Below are calculated values of work function, surface energy and mean nearest-neighbour distance for 12 films with (10-10) faces. The calculations used PBEsol in GPAW.

```
crystal          crystal structure    film  work function (eV)  surface energy (J/m²)  mean nearest-neighbour distance (Å)
Al3CoNi2(10-10)              P-3m1   7.0 Å                4.49                    2.2                               2.3779
Li2Mg3Au(10-10)              P-3m1  16.1 Å                3.20                    0.9                               2.7658
Y(10-10)                       hcp   9.3 Å                3.37                    1.1                               3.4142
KSnAs(10-10)                P6_3mc  10.7 Å                3.10                    0.6                               2.8655
ZnCu(10-10)                   R-3m   6.0 Å                4.52                    1.3                               2.4914
AlAg(10-10)                   R-3m   5.1 Å                4.40                    1.0                               2.6075
YGaPt(10-10)                 P-62m  18.9 Å                3.37                    1.7                               2.7242
Ti3Be2Ga(10-10)              P-3m1  11.0 Å                3.61                    2.3                               2.4671
RhB(10-10)               NiAs type   8.7 Å                4.42                    2.7                               2.0839
GeSn(10-10)              NiAs type  10.0 Å                4.14                    0.4                               2.7905
ZnCu5(10-10)                 P-3m1   6.6 Å                4.57                    1.6                               2.4701
PtSn(10-10)              NiAs type  14.3 Å                4.38                    1.1                               2.7004
```

The surface energy tends to fall as the mean nearest-neighbour distance rises. Some crystals do not follow this. Y(10-10) has a larger mean nearest-neighbour distance than Li2Mg3Au(10-10), at 3.4142 Å against 2.7658 Å. Yet its surface energy is higher, at 1.1 J/m² against 0.9 J/m².

ZnCu(10-10) and Ti3Be2Ga(10-10) match closely in mean nearest-neighbour distance (2.4914 Å, 2.4671 Å). Their surface energy values of 1.3 J/m² and 2.3 J/m² do not. The mean nearest-neighbour distance ranges from 2.0839 Å for RhB(10-10) to 3.4142 Å for Y(10-10).